The table holds 17 films that contain arsenic. It lists their minimum direct gap, ionisation energy and surface energy. VASP was used to compute these with PBEsol.

```
crystal,crystal structure,film,minimum direct gap (eV),ionisation energy (eV),surface energy (J/m²)
Ca2Si2As3Br3(010),Cm,8.2 Å,1.128,5.381,0.12
MgSiAs2(11-20),P3m1,10.1 Å,0.414,4.729,0.31
In2AgAsSe2(100),I-4m2,4.3 Å,0.328,4.641,0.37
AlIn4Sb3As2(010),Cm,4.5 Å,1.449,5.008,0.42
In5As4P(11-20),R3m,4.3 Å,1.618,5.162,0.46
Ga2In2SbAs3(010),Cm,10.6 Å,0.642,4.769,0.50
AlInSbAs(11-20),P3m1,17.3 Å,0.557,4.833,0.52
Ga3InAs4(010),Cm,8.2 Å,1.321,5.159,0.53
AlGaSbAs(11-20),P3m1,8.3 Å,1.339,5.045,0.54
CdSnAs2(110),I-42d,6.5 Å,0.562,4.980,0.57
Al2Ga2InAs5(100),I-4m2,4.1 Å,1.341,5.189,0.57
Ga2InAs3(11-20),P3m1,8.2 Å,1.061,4.963,0.58
Al5SbAs4(11-20),R3m,4.1 Å,1.880,5.540,0.61
Ga5As3P2(100),Imm2,3.9 Å,1.617,5.349,0.61
In3AsP2(100),I-4m2,6.3 Å,0.979,5.061,0.67
CaAlAs(11-20),P3m1,9.9 Å,0.587,3.717,0.79
BaGa2As2(010),P2_1/c,14.8 Å,0.927,3.538,0.82
```

The surface energy ranges from 0.12 J/m² to 0.82 J/m². The low end is Ca2Si2As3Br3(010). The high end is BaGa2As2(010). In this table, the surface energy and the minimum direct gap show no clear relation.